Below you will find 6 crystals that contain iridium, each with its density, longitudinal speed of sound, Debye temperature and maximum zone-centre phonon frequency without LO shift as calculated in tblite with GFN1-xTB.

```
crystal	structure	density (g/cm³)	longitudinal speed of sound (km/s)	elastic Debye temperature (K)	max. phonon at Γ, no LO shift (cm⁻¹)
Ir7W	Fm-3m	20.8	4.34	330.5	143
TiIr7	Fm-3m	19.3	4.37	351.1	172
Ir7Sb	Fm-3m	21.5	4.26	337.1	221
Co3IrSi4	R3	8.1	5.63	404.9	388
IrRu3O8	C2/m	8.0	5.70	434.8	557
IrRu3O8	Cmmm	8.0	5.73	439.8	562
```

- The Debye temperature ranges from 330.5 K for Ir7W up to 439.8 K for IrRu3O8 (Cmmm).
- As a rough guide, the crystals whose maximum zone-centre phonon frequency without LO shift is higher are mostly also the ones whose Debye temperature is higher.
- The tendency does not hold for Ir7Sb and TiIr7. Although Ir7Sb has a higher maximum zone-centre phonon frequency without LO shift (221 cm⁻¹ against 172 cm⁻¹), its Debye temperature (337.1 K) is lower than that of TiIr7 (351.1 K).